Listed here are 13 crystals of space group R3m with their Young's modulus, Poisson's ratio and transverse speed of sound. These are calculated values, obtained with PET-OMat-S in UPET 0.3.1, not measurements. The mean atomic mass needs no calculation of this kind, since it is fixed by the formula of each crystal.

| crystal | Young's modulus (GPa) | Poisson's ratio | mean atomic mass (u) | transverse speed of sound (km/s) |
|---|---|---|---|---|
| VAlC2 | 150.8 | 0.346 | 25.5 | 3.984 |
| HfMoCN | 380.1 | 0.266 | 75.1 | 3.664 |
| Al7As5P2 | 104.0 | 0.257 | 44.7 | 3.562 |
| Hf2TiNb2N5 | 313.5 | 0.300 | 66.1 | 3.484 |
| Nb3Co7W3 | 274.6 | 0.296 | 95.6 | 2.974 |
| V2NiPtSi2 | 151.6 | 0.340 | 68.6 | 2.732 |
| Al3Ga2Sb3As2 | 78.0 | 0.250 | 73.6 | 2.652 |
| HfVSiC | 143.9 | 0.352 | 67.4 | 2.546 |
| Zn4HgS5 | 75.7 | 0.304 | 62.2 | 2.453 |
| VCu3Se3S | 53.6 | 0.260 | 63.8 | 2.081 |
| Mg2BeCd2Te5 | 36.5 | 0.335 | 92.0 | 1.713 |
| CdCuSe2 | 29.7 | 0.405 | 83.5 | 1.377 |
| Hf2GeSn | 52.5 | 0.396 | 137.1 | 1.369 |

Broadly, the transverse speed of sound follows the Young's modulus: a higher Young's modulus mostly goes with a higher transverse speed of sound. Compare Hf2TiNb2N5 with VAlC2: the Young's modulus of Hf2TiNb2N5 is higher (313.5 GPa against 150.8 GPa), while its transverse speed of sound is lower (3.484 km/s against 3.984 km/s). This runs against the tendency.

VAlC2 and V2NiPtSi2 have nearly the same Young's modulus (150.8 GPa and 151.6 GPa), but clearly different transverse speeds of sound: 3.984 km/s and 2.732 km/s. Averaged over the 3 crystals that contain aluminium, the transverse speed of sound is 3.399 km/s, compared with 2.439 km/s for the rest. The highest transverse speed of sound in the table belongs to VAlC2 (3.984 km/s). The lowest transverse speed of sound belongs to Hf2GeSn (1.369 km/s).